**Table of outward shift of the neighbours and maximum shift of a host atom for manganese vacancies**

The following data cover 13 manganese vacancies. For each, the table gives the outward shift of the neighbours and maximum shift of a host atom, calculated with PBEsol in the unnamed plane-wave code.

| crystal | crystal structure | defect | mean outward shift of neighbours (Å) | max. shift of a host atom (Å) |
|---|---|---|---|---|
| K6MnO4 | P6_3mc | Mn vacancy, cell of 43 atoms | 0.42 | 1.328 |
| K2MnF4 | I4/mmm | Mn vacancy, cell of 27 atoms | 0.27 | 0.401 |
| MnF2 | P4_2/mnm | Mn vacancy, cell of 23 atoms | 0.25 | 0.343 |
| BaMnO3 | cubic perovskite | Mn vacancy, cell of 39 atoms | 0.22 | 0.220 |
| Li2MnO3 | C2/m | Mn vacancy, cell of 35 atoms | 0.17 | 0.193 |
| Na2MnCl4 | Pbam | Mn vacancy, cell of 27 atoms | 0.17 | 0.316 |
| MnNiHO3 | Cmc2_1 | Mn vacancy, cell of 23 atoms | 0.15 | 0.264 |
| Mn2Co2N | Cmmm | Mn vacancy, cell of 24 atoms | 0.07 | 0.082 |
| MnCdSe2 | Cm | Mn vacancy, cell of 31 atoms | -0.01 | 0.279 |
| MnCoB2 | I-4m2 | Mn vacancy, cell of 31 atoms | -0.02 | 0.089 |
| Mn2Fe2Co | I4mm | Mn vacancy (next to 4 Co and 4 Fe), cell of 24 atoms | -0.03 | 0.044 |
| MnFeP2 | Pmn2_1 | Mn vacancy, cell of 31 atoms | -0.04 | 0.089 |
| CsMn2P2 | I4/mmm | Mn vacancy, cell of 24 atoms | -0.13 | 0.186 |

As a rule, crystals with a larger outward shift of the neighbours also have a larger maximum shift of a host atom, though the tendency is not strict. The Mn vacancy in Li2MnO3 and the Mn vacancy in MnCdSe2 show an exception. The outward shift of the neighbours is larger for the Mn vacancy in Li2MnO3 (0.17 Å, against -0.01 Å for the Mn vacancy in MnCdSe2), yet the maximum shift of a host atom of the Mn vacancy in Li2MnO3 is smaller: 0.193 Å against 0.279 Å.

For the 4 crystals that contain oxygen, the mean outward shift of the neighbours comes to 0.24 Å. The remaining crystals give a mean of 0.06 Å. The largest outward shift of the neighbours in the table belongs to the Mn vacancy in K6MnO4 (0.42 Å). The smallest outward shift of the neighbours belongs to the Mn vacancy in CsMn2P2 (-0.13 Å).